**Computed gap between filled and empty levels and maximum atomic spin moment for point defects in crystals that contain oxygen**

Calculated values of the gap between filled and empty levels and maximum atomic spin moment for 9 point defects in crystals that contain oxygen are summarized below. The calculations used PBEsol+U as implemented in VASP 6.6.1. The calculations start from structures that had been relaxed with r2SCAN.

```
crystal   crystal structure                                     defect  gap between filled and empty levels (eV)  max. spin moment of an atom (μB)
LiNbO3                  R3c                 Pd-doped, cell of 40 atoms                                     0.000                              0.25
TaInO4                 P2/c                 Zn-doped, cell of 24 atoms                                     0.000                              0.09
CaWO4                I4_1/a                  V-doped, cell of 24 atoms                                     0.000                              0.17
LiTaO3                  R3c                 Zn-doped, cell of 40 atoms                                     0.000                              0.63
MgMnO2                 C2/m                 Cr-doped, cell of 32 atoms                                     0.673                              4.59
HfTi2VO8                 Pm  O vacancy (site 8 of 8), cell of 23 atoms                                     0.765                              1.00
ZnMoO4                 P2/c                 Cu-doped, cell of 24 atoms                                     1.522                              0.74
BiVO4                I4_1/a                                   12.5% Cl                                     1.769                              1.00
YCuO2                  R-3m                 Ti-doped, cell of 28 atoms                                     1.784                              0.90
```

A larger maximum atomic spin moment is mostly accompanied by a larger gap between filled and empty levels in this set, though not in every case. An example that departs from the trend is Cr-doped MgMnO2. Its maximum atomic spin moment of 4.59 μB lies above the 0.90 μB of Ti-doped YCuO2, yet its gap between filled and empty levels is smaller: 0.673 eV against 1.784 eV. The values of the maximum atomic spin moment span a range between Zn-doped TaInO4, at 0.09 μB, and Cr-doped MgMnO2, at 4.59 μB.